# Table of mean nearest-neighbour distance and density across crystals that contain molybdenum

For 15 crystals that contain molybdenum we calculated the mean nearest-neighbour distance and density with PET-MAD-S 1.6, using UPET. The results are collected in the table below. Do not count the mean atomic mass among the computed results. It is fixed by the formula.

```
crystal          mean nearest-neighbour distance (Å)  mean atomic mass (u)  density (g/cm³)
MoH2 (fluorite)                                 1.90                    33            7.675
Mo6C5 (C2/m)                                    2.06                    58            8.408
CrMoN2 (P-3m1)                                  2.07                    44            8.081
Mo3N2 (R3m)                                     2.15                    63            9.368
Ta2MoC3 (C2/m)                                  2.18                    82           12.624
W3MoSe12 (P4)                                   2.35                   100            5.795
HfMoSe5 (I4mm)                                  2.42                    96            3.935
MoP (P6_3/mmc)                                  2.45                    63            7.307
GaMo (P2_13)                                    2.52                    83            9.029
W3Mo (Ama2)                                     2.59                   162           16.709
TiMo4 (Fmmm)                                    2.72                    86            9.044
WMo4 (I4/m)                                     2.74                   114           11.883
W5Mo3 (P2)                                      2.74                   151           15.759
W5Mo2 (I4/mmm)                                  2.74                   159           16.562
WMo (Pmmm)                                      2.74                   140           14.623
```

Sorting by mean atomic mass and by mean nearest-neighbour distance gives broadly similar orders, since crystals with a higher mean atomic mass tend to have a larger mean nearest-neighbour distance. A counterexample: W3Mo (mean atomic mass 162 u, mean nearest-neighbour distance 2.59 Å) and WMo4 (mean atomic mass 114 u, mean nearest-neighbour distance 2.74 Å). The mean atomic mass of W3Mo is higher, yet its mean nearest-neighbour distance is smaller.